For 10 crystals of three elements, the mean nearest-neighbour distance, density and density of states near the Fermi level were calculated with r2SCAN using GPAW, and the results are given below. The mean atomic mass requires no calculation beyond the formula itself.

| crystal | mean nearest-neighbour distance (Å) | mean atomic mass (u) | density (g/cm³) | DOS within 0.2 eV of the Fermi level (states/eV per atom) |
|---|---|---|---|---|
| Pt3W2Ge (Cm) | 2.66 | 170.92 | 18.614 | 0.548 |
| CuAgPt2 (P4/mmm) | 2.74 | 140.39 | 15.525 | 0.655 |
| Hf4ZnPt (C2/m) | 2.87 | 162.40 | 13.859 | 0.588 |
| WSiGe (I4mm) | 2.62 | 94.85 | 11.039 | 0.102 |
| Fe2CoPb (F-43m) | 2.65 | 94.46 | 11.007 | 0.820 |
| ZrHf2C3 (P-3m1) | 2.33 | 80.71 | 10.538 | 0.121 |
| GaHgSe2 (I4/mcm) | 2.58 | 107.06 | 7.198 | 0.392 |
| Ti2NbN3 (Immm) | 2.12 | 38.44 | 6.429 | 0.405 |
| Ti2SiGe3 (C2) | 2.60 | 56.95 | 6.164 | 0.335 |
| FeCu2H6 (Fm-3m) | 1.69 | 21.00 | 5.499 | 0.393 |

Of all entries, Pt3W2Ge has the highest density, 18.614 g/cm³, and FeCu2H6 the lowest, 5.499 g/cm³. Most crystals with a higher mean atomic mass also show a higher density, although the pattern is not strict.

The tendency does not hold for GaHgSe2 and Fe2CoPb. With 107.06 u against 94.46 u, GaHgSe2 leads in mean atomic mass, while its density of 7.198 g/cm³ is lower than the 11.007 g/cm³ of Fe2CoPb. The heavier atoms of GaHgSe2 do not make it the denser crystal, because they take up more room (24.698 Å³ per atom against 14.250 Å³ for Fe2CoPb). Since density is mean atomic mass over volume per atom, this difference in volume decides the comparison. Averaged over the 3 crystals that contain platinum, the density is 15.999 g/cm³, compared with 8.268 g/cm³ for the rest.